**Films with (11-20) faces: electron affinity, minimum direct gap and ionisation energy**

For 8 films with (11-20) faces, the electron affinity, minimum direct gap and ionisation energy below were calculated with rSCAN in VASP. Geometries were relaxed with PBEsol in a preceding step.

| crystal | crystal structure | film | electron affinity (eV) | minimum direct gap (eV) | ionisation energy (eV) |
|---|---|---|---|---|---|
| In2CS(11-20) | P3m1 | 7.6 Å | 4.399 | 0.8 | 5.12 |
| BiSb(11-20) | R3m | 13.3 Å | 4.297 | 0.4 | 4.62 |
| GaAlSb2(11-20) | R3m | 13.0 Å | 4.139 | 1.1 | 4.91 |
| SiPbC2(11-20) | R3m | 10.2 Å | 3.643 | 0.5 | 4.14 |
| Zn2TeS(11-20) | P3m1 | 8.1 Å | 3.303 | 2.5 | 5.76 |
| Mg4TeS3(11-20) | P3m1 | 6.2 Å | 2.851 | 3.1 | 5.97 |
| Sc3C2F(11-20) | P-3m1 | 6.6 Å | 2.464 | 1.0 | 3.42 |
| LiAlO2(11-20) | R-3m | 8.4 Å | 2.053 | 4.1 | 6.18 |

The electron affinity ranges from 2.053 eV for LiAlO2(11-20) to 4.399 eV for In2CS(11-20). Crystals with a larger electron affinity mostly have a smaller minimum direct gap. Compare Zn2TeS(11-20) and Sc3C2F(11-20): the electron affinity is 3.303 eV against 2.464 eV, the minimum direct gap 2.5 eV against 1.0 eV, so Zn2TeS(11-20) combines a larger electron affinity with a minimum direct gap that is larger.